# Crystals of four elements: elastic constant C13, elastic constant C11, elastic constant C33 and volume per atom

We use MACE with MACE-MPA-0+D3(BJ) to calculate the elastic constant C13, elastic constant C11, elastic constant C33 and volume per atom of 11 crystals of four elements. The table shows the results.

```
crystal      structure  C13 (GPa)  C11 (GPa)  C33 (GPa)  volume per atom (Å³)
AlGaInSb3         P3m1         31         87      96.79                  30.6
Cs2Zn3TeN2      P6/mmm          1         66      48.68                  28.9
GaIn3Se2S2        P3m1         10         76      44.81                  27.2
Al5SbAs2P2         R3m         57        139     151.13                  22.6
Mg2Zn3HgS6        P3m1         44         97     116.91                  21.5
Zn3Be2Se2S3        R3m         44        126     158.60                  18.6
RbLiNb2O6           R3         16        150      17.75                  16.1
Sr3HfSnO7         I4mm         79        273     263.67                  14.5
Sr3HfGeO7         I4mm         84        270     271.36                  13.6
Y2Al2InN5          R3m        100        302     397.66                  11.6
LaScAl2O6           R3         91        371     305.41                  10.5
```

Of all the crystals here, AlGaInSb3 shows the largest volume per atom, at 30.6 Å³, while LaScAl2O6 shows the smallest volume per atom, at 10.5 Å³. Most crystals follow one pattern here: the larger the volume per atom, the lower the elastic constant C11.

AlGaInSb3 does not follow this trend. Its volume per atom is larger than that of Cs2Zn3TeN2 (30.6 Å³ against 28.9 Å³), but its elastic constant C11 is higher (87 GPa against 66 GPa). Taking the 4 crystals that contain oxygen as one group, we obtain a mean volume per atom of 13.7 Å³. The other crystals give 23.0 Å³.